Below are the volume per atom, elastic constant C33 and elastic constant C12 of 15 crystals of space group P3m1, each obtained from a PBEsol calculation in VASP.

\begin{tabular}{lrrr}
\hline
crystal & volume per atom (Å³) & C33 (GPa) & C12 (GPa) \\
\hline
MgHg2Te3 & 34.211 & 61.6 & 32.47 \\
Mg2ZnCdTe4 & 32.220 & 70.3 & 32.10 \\
Cd6TeSe3S2 & 27.998 & 82.5 & 45.68 \\
LaYSe3 & 27.285 & 53.9 & 57.87 \\
GaIn2SbP2 & 26.421 & 117.8 & 40.42 \\
Al6Sb3As2P & 25.572 & 126.1 & 40.30 \\
Al2BSb2As & 23.957 & 152.2 & 46.35 \\
ZnCd2S3 & 22.879 & 115.5 & 48.64 \\
CdAu3Pb & 21.502 & 119.9 & 99.26 \\
InNi2AuBi & 17.747 & 157.0 & 104.76 \\
CuAsS2 & 17.716 & 156.5 & 52.01 \\
ZrHfAsC & 15.792 & 225.1 & 113.32 \\
LaEuO3 & 15.023 & 134.2 & 126.30 \\
LaYO3 & 14.625 & 151.9 & 144.83 \\
CuAgRhIr & 14.008 & 326.9 & 165.74 \\
\hline
\end{tabular}

Range of the volume per atom: from 14.008 Å³ for CuAgRhIr to 34.211 Å³ for MgHg2Te3. In most cases, the elastic constant C12 is lower where the volume per atom is larger.

LaYSe3 runs against this: its volume per atom is larger than that of Al2BSb2As (27.285 Å³ against 23.957 Å³), yet its elastic constant C12 is higher (57.87 GPa against 46.35 GPa). Of the listed crystals, 3 contain tellurium. Their mean volume per atom is 31.476 Å³, against 20.211 Å³ for the remainder.